### Work function, mean nearest-neighbour distance and surface energy for a set of films that contain thorium

Below are 16 films that contain thorium with their work function, mean nearest-neighbour distance and surface energy, all computed with r2SCAN using the unnamed code.

```
crystal	crystal structure	film	work function (eV)	mean nearest-neighbour distance (Å)	surface energy (J/m²)
ThBi2(100)	P4/nmm	9.0 Å	4.7	3.21	0.9
ThSbTe(100)	P4/nmm	4.4 Å	4.5	3.18	0.6
ThSb(001)	rock salt	12.6 Å	3.4	3.15	0.7
ThSb2(100)	P4/nmm	10.9 Å	4.2	3.11	1.1
ThCd2(11-20)	P6/mmm	10.0 Å	3.9	3.07	1.1
Th2Al(101)	I4/mcm	6.7 Å	3.1	3.05	1.3
ThPd(001)	Pnma	14.5 Å	3.0	2.92	1.4
ThS(110)	rock salt	4.0 Å	3.0	2.84	1.3
ThInNi(10-10)	P-62m	12.5 Å	3.1	2.77	1.5
ThNi(100)	Pnma	20.8 Å	2.6	2.77	1.5
ThPd2Si2(100)	I4/mmm	10.4 Å	4.1	2.56	1.8
ThN(001)	rock salt	10.2 Å	2.5	2.40	1.2
ThNi2P2(100)	P4/nmm	8.1 Å	4.0	2.37	1.2
ThRu2B2(001)	Fddd	7.5 Å	3.1	2.19	2.3
ThB6(311)	Pm-3m	3.7 Å	3.9	1.81	2.3
ThB12(001)	Fm-3m	7.6 Å	5.0	1.76	3.7
```

A plot of surface energy against work function for these crystals would show scatter rather than a trend. No crystal in the table exceeds ThB12(001) in work function (5.0 eV), and none falls below ThN(001) (2.5 eV).